A table of band gaps for crystals of space group Pm that contain phosphorus

For this table we took 8 crystals of space group Pm that contain phosphorus and ran TPSS calculations in VASP 6.6.1 to get their band gaps. All the crystal structures had been relaxed beforehand with r2SCAN, and those were the structures the calculations used. The mean atomic mass in the table was not a calculated result. It followed directly from the formula.

```
crystal,mean atomic mass (u),band gap (eV)
Al2Tl2SbAsP2,90,0.00
In3P2N,70,0.00
AlIn2P2N,55,0.00
Al2SbP,52,0.74
Al6Sb2AsP3,48,0.78
Al6SbAs2P3,44,0.70
Al2AsP,40,1.42
Al3P2N,26,0.59
```

We saw band gap run against mean atomic mass in the main, so that a higher mean atomic mass usually went with a smaller band gap. Take Al6Sb2AsP3 and Al3P2N. Al6Sb2AsP3 had a higher mean atomic mass (48 u vs. 26 u) but a larger band gap (0.78 eV vs. 0.59 eV), which went against the trend. The 3 crystals that contain nitrogen had a mean band gap of 0.20 eV, compared with 0.73 eV for the others.